## Calculated minimum direct gaps of crystals that contain oxygen

We calculated the minimum direct gaps of 6 crystals that contain oxygen with RPBE, using Quantum ESPRESSO. The values are collected below. All calculations start from structures relaxed with PBE. Unlike the other columns, the mean atomic mass needs no calculation and follows from the formula.

```
crystal  structure  minimum direct gap (eV)  mean atomic mass (u)
Rh2O3         R-3c                     0.81                  50.8
Si3SnO8       P3m1                     3.15                  27.6
ZrHfO4      P4/mmm                     3.45                  55.6
ScAlO3         R32                     4.51                  24.0
MgSiO3        C2/c                     4.99                  20.1
SiO2        P3_121                     6.24                  20.0
```

SiO2 has the largest minimum direct gap, at 6.24 eV. Rh2O3 has the smallest, at 0.81 eV. The minimum direct gap mostly runs against the mean atomic mass. A crystal whose mean atomic mass is higher usually has a smaller minimum direct gap. ZrHfO4 goes against this tendency. Its mean atomic mass is higher than that of Rh2O3 (55.6 u against 50.8 u), yet its minimum direct gap is larger (3.45 eV against 0.81 eV). Crystals that contain silicon (3 of them) average 4.79 eV in minimum direct gap, compared with 2.92 eV for the remaining entries.